# Table of band gap, density of states near the Fermi level and mean nearest-neighbour distance for crystals that contain strontium

Calculated with PBEsol in Quantum ESPRESSO 7.5, the band gap, density of states near the Fermi level and mean nearest-neighbour distance of 11 crystals that contain strontium are set out below. The column of mean atomic mass follows directly from each formula rather than from the calculations.

| crystal | band gap (eV) | DOS within 0.2 eV of the Fermi level (states/eV per atom) | mean atomic mass (u) | mean nearest-neighbour distance (Å) |
|---|---|---|---|---|
| SrPd2Si2 (I4/mmm) | 0.000 | 0.56 | 71.33 | 2.623 |
| SrAg3AuSb2 (R3m) | 0.000 | 0.18 | 121.67 | 2.856 |
| SrZn2CO (P3m1) | 0.000 | 0.12 | 49.28 | 2.189 |
| BaSrTa2O6 (P4/mmm) | 0.000 | 0.24 | 68.28 | 2.183 |
| SrLaCd4 (F-43m) | 0.000 | 0.54 | 112.69 | 3.171 |
| Sr2CaN2 (I4/mmm) | 0.000 | 0.67 | 48.67 | 2.437 |
| SrNbO3 (P4/mbm) | 0.000 | 0.24 | 45.70 | 2.145 |
| BaSrRh2O6 (P4/mmm) | 0.000 | 1.13 | 52.68 | 2.135 |
| SrHfNbPbO6 (F-43m) | 0.000 | 0.34 | 66.22 | 2.185 |
| Sr2TaFeO6 (P4/mmm) | 0.000 | 0.27 | 50.80 | 2.093 |
| Sr2CrO4 (I4/mmm) | 0.000 | 0.38 | 41.60 | 2.073 |

Crystals with a higher mean atomic mass tend to have a larger mean nearest-neighbour distance as well. Compare BaSrTa2O6 with Sr2CaN2: the mean atomic mass is 68.28 u for BaSrTa2O6 and 48.67 u for Sr2CaN2, so higher for BaSrTa2O6, whereas the mean nearest-neighbour distance of BaSrTa2O6, 2.183 Å, is smaller than that of Sr2CaN2, 2.437 Å. Another exception is found for BaSrRh2O6 and SrZn2CO. Of the two, BaSrRh2O6 has the higher mean atomic mass, at 52.68 u against 49.28 u, but its mean nearest-neighbour distance (2.135 Å) is smaller than that of SrZn2CO (2.189 Å). Of the crystals listed, SrLaCd4 has the largest mean nearest-neighbour distance (3.171 Å) and Sr2CrO4 the smallest mean nearest-neighbour distance (2.073 Å).